For 7 crystals of space group P3m1 that contain phosphorus, we calculated the estimated Vickers hardness, elastic constant C33 and elastic constant C12 with PBE, using VASP 6.6.1. The results are collected in the table.

```
crystal    estimated Vickers hardness (GPa)  C33 (GPa)  C12 (GPa)
In2AsP                                    4        107      38.21
AlIn2AsP2                                 5        123      39.08
AlB2AsP2                                 13        288      44.57
Al4As3P                                   6        148      47.69
GaAlP2                                    7        172      51.53
B3P2N                                    22        562     121.30
B4AsPN2                                  20        593     128.50
```

The highest estimated Vickers hardness in the table belongs to B3P2N and the lowest estimated Vickers hardness to In2AsP. On the whole, the elastic constant C33 rises with the estimated Vickers hardness: where the estimated Vickers hardness is higher, the elastic constant C33 is mostly higher too. One exception is B3P2N, whose estimated Vickers hardness of 22 GPa is higher than the 20 GPa of B4AsPN2, whilst its elastic constant C33, 562 GPa, is lower than 593 GPa. Averaged over the 3 crystals that contain boron, the estimated Vickers hardness comes to 18 GPa. The other crystals average 6 GPa.